This table contains minimum direct gaps of 13 crystals that contain hydrogen. The values come from PBE+D3(BJ) calculations run in CP2K 2026.2. Structures used here come from an earlier relaxation with r2SCAN. Unlike the other columns, the mean atomic mass does not come from the calculations but from the formula.

| crystal | mean atomic mass (u) | minimum direct gap (eV) |
|---|---|---|
| Na2H3CO4F (P2_1/m) | 13.09 | 5.349 |
| CaH2 (Pnma) | 14.03 | 3.731 |
| CaH2 (rutile) | 14.03 | 2.928 |
| CaH2 (P6_3/mmc) | 14.03 | 2.340 |
| CaH2CClO3 (C2/m) | 17.19 | 3.722 |
| GeP2H5CI3 (Amm2) | 44.36 | 1.039 |
| BaH2 (Pnma) | 46.45 | 3.386 |
| BaH2 (P6_3/mmc) | 46.45 | 2.737 |
| BaH2 (rutile) | 46.45 | 1.941 |
| BaH2 (fluorite) | 46.45 | 2.067 |
| SnP2H5CI3 (Amm2) | 48.20 | 1.258 |
| PbP2H5CI3 (Amm2) | 55.57 | 1.401 |
| Ba3SrH6Se12N2 (P-6) | 61.72 | 0.367 |

- The minimum direct gap ranges from 0.367 eV for Ba3SrH6Se12N2 to 5.349 eV for Na2H3CO4F.
- Crystals with a larger minimum direct gap tend to have a lower mean atomic mass.
- BaH2 (Pnma) and CaH2 (P6_3/mmc) do not follow this tendency. BaH2 (Pnma) has the larger minimum direct gap (3.386 eV against 2.340 eV), but its mean atomic mass is higher (46.45 u against 14.03 u).
- A second exception is BaH2 (P6_3/mmc) against GeP2H5CI3: the minimum direct gap of BaH2 (P6_3/mmc) is larger (2.737 eV against 1.039 eV), yet its mean atomic mass is higher (46.45 u against 44.36 u).
- The 3 crystals that contain phosphorus have a mean minimum direct gap of 1.233 eV. For the others the mean is 2.857 eV.